**Crystals of space group Amm2 that contain sulfur: band gaps**

I calculated the band gaps for 8 crystals of space group Amm2 that contain sulfur with PBEsol, using GPAW 26.7.0, and put the results in the table below. The crystal structures were relaxed beforehand with a different method, PBE. The mean atomic mass column comes straight from the formula, not from the calculations.

```json
[
  {"crystal": "MgCd3S4", "mean atomic mass (u)": 61.22, "band gap (eV)": 1.31},
  {"crystal": "Ag5PS4Cl2", "mean atomic mass (u)": 64.12, "band gap (eV)": 1.19},
  {"crystal": "ZnCd3S4", "mean atomic mass (u)": 66.36, "band gap (eV)": 1.00},
  {"crystal": "Zr3HfS8", "mean atomic mass (u)": 59.05, "band gap (eV)": 0.78},
  {"crystal": "MnCd3S4", "mean atomic mass (u)": 65.05, "band gap (eV)": 0.35},
  {"crystal": "Cu3CS", "mean atomic mass (u)": 46.94, "band gap (eV)": 0.00},
  {"crystal": "Fe8Te6SeS", "mean atomic mass (u)": 82.71, "band gap (eV)": 0.00},
  {"crystal": "Cd3NiS4", "mean atomic mass (u)": 65.52, "band gap (eV)": 0.00}
]
```

In this set, knowing the band gap doesn't tell you much about the mean atomic mass.

Band gaps from PBEsol usually fall short of the measured values.